## Computed lattice parameter a and minimum direct gap for crystals of space group P2/c

The following table holds calculated lattice parameter a and minimum direct gap for 11 crystals of space group P2/c. VASP 6.6.1 was used with PBE+D3(BJ) for all of them.

| crystal | a (Å) | minimum direct gap (eV) |
|---|---|---|
| HfI4 | 7.1562 | 2.08 |
| HfF4 | 5.5863 | 6.43 |
| Zn2SO4 | 5.5181 | 3.13 |
| ZrBr4 | 6.6823 | 2.79 |
| ZrCl4 | 6.3237 | 3.61 |
| ZrI4 | 7.1659 | 1.79 |
| SnCl4 | 6.3507 | 2.33 |
| ReCl4 | 6.1004 | 0.34 |
| ZrPtS4 | 5.6821 | 0.94 |
| TiCl4 | 6.1098 | 2.42 |
| ZrPtSe4 | 5.9232 | 0.43 |

HfF4 has the largest minimum direct gap, with 6.43 eV. ReCl4 has the smallest, with 0.34 eV. In this table the lattice parameter a and the minimum direct gap show no clear relation. The series ZrCl4 3.61 eV, ZrBr4 2.79 eV, ZrI4 1.79 eV replaces one element by the next one down the group. Each step lowers the minimum direct gap.